The table lists the elastic constant C33, density, minimum optical phonon frequency and Debye temperature of 14 crystals of three elements, calculated with PET-OMat-S in UPET.

| crystal | C33 (GPa) | density (g/cm³) | min. optical phonon at Γ (cm⁻¹) | elastic Debye temperature (K) |
|---|---|---|---|---|
| Al2PdGe2 (P-3m1) | 76.4 | 5.528 | 89.33 | 137.0 |
| MnPtTe2 (P-3m1) | 101.5 | 9.434 | 55.85 | 147.5 |
| CuPdP (P-62m) | 171.8 | 8.107 | 44.08 | 191.6 |
| NiSnN2 (P3m1) | 212.6 | 6.530 | 73.80 | 329.5 |
| Co2Cu2Pt (R3m) | 288.9 | 11.680 | 58.67 | 367.1 |
| Ru4SiGe3 (R3) | 316.5 | 9.441 | 114.22 | 384.7 |
| Zr2Nb4C3 (P-3m1) | 329.7 | 7.174 | 44.46 | 401.2 |
| AlGa4Co5 (P4/mmm) | 215.6 | 8.382 | 79.08 | 410.5 |
| Al2NiRh (P3m1) | 317.9 | 6.460 | 97.40 | 436.1 |
| Al2CoNi (R3m) | 306.3 | 5.546 | 110.64 | 451.8 |
| MnFe2Co (R-3m) | 350.0 | 8.916 | 110.10 | 482.1 |
| NbSiP (P4/nmm) | 374.3 | 5.484 | 142.65 | 591.2 |
| HfV5N6 (P-6m2) | 651.7 | 7.866 | 73.25 | 706.2 |
| CrMoC2 (P6_3/mmc) | 769.6 | 7.609 | 136.74 | 874.2 |

At the extremes of elastic constant C33 stand CrMoC2 with 769.6 GPa and Al2PdGe2 with 76.4 GPa. Broadly, Debye temperature and elastic constant C33 rise together, so a higher Debye temperature usually means a higher elastic constant C33. The trend fails for Al2CoNi against Zr2Nb4C3. With the higher Debye temperature (451.8 K against 401.2 K), Al2CoNi has the lower elastic constant C33 (306.3 GPa against 329.7 GPa). AlGa4Co5 is another exception: its Debye temperature is higher than that of Ru4SiGe3 (410.5 K against 384.7 K), yet its elastic constant C33 of 215.6 GPa is lower than the 316.5 GPa of Ru4SiGe3.